### Calculated formation energy, mean nearest-neighbour distance and Fermi velocity for a set of crystals of space group Pmm2

VASP calculations with PBE give the formation energy, mean nearest-neighbour distance and Fermi velocity of the 8 crystals of space group Pmm2 listed here.

| crystal | formation energy (eV/atom) | mean nearest-neighbour distance (Å) | mean Fermi velocity (×10⁵ m/s) |
|---|---|---|---|
| ZrTaSi2 | -0.3610 | 2.67 | 5.588 |
| TaGeSnC | 0.5530 | 2.26 | 4.639 |
| PtRuW2 | -0.1064 | 2.75 | 4.103 |
| Ag2AuRu | 0.3431 | 2.73 | 3.569 |
| CoPtSi2 | -0.4784 | 2.35 | 3.567 |
| TiSiSnC | 0.4171 | 2.15 | 2.586 |
| TiVCo2 | -0.2208 | 2.50 | 2.327 |
| MgHf2Nb | 0.1825 | 3.02 | 2.150 |

No clear trend links the mean nearest-neighbour distance to the formation energy for these crystals. The mean nearest-neighbour distance is largest for MgHf2Nb, at 3.02 Å, and smallest for TiSiSnC, at 2.15 Å.